Computed mean nearest-neighbour distance and bulk modulus, crystals of space group F-43m

Scope: 9 crystals of space group F-43m. Quantities: mean nearest-neighbour distance and bulk modulus. Method: SevenNet-0, run in SevenNet 0.13.0.

| crystal | mean nearest-neighbour distance (Å) | bulk modulus (GPa) |
|---|---|---|
| TaCoW2 | 2.7089 | 284.04 |
| AlCu2Mo | 2.5989 | 169.32 |
| KNaNbSbO6 | 2.1720 | 161.21 |
| ScHfCo4 | 2.5597 | 153.45 |
| Zr6SnPbO8F12 | 2.2098 | 144.78 |
| InCu4Au | 2.6222 | 121.68 |
| InCu4Ag | 2.6250 | 116.72 |
| LiScRhSb | 2.7951 | 115.00 |
| CsRbGeF6 | 2.1418 | 15.02 |

LiScRhSb has the largest mean nearest-neighbour distance in the table, 2.7951 Å, and CsRbGeF6 the smallest, 2.1418 Å. The data give no clear link between the mean nearest-neighbour distance and the bulk modulus.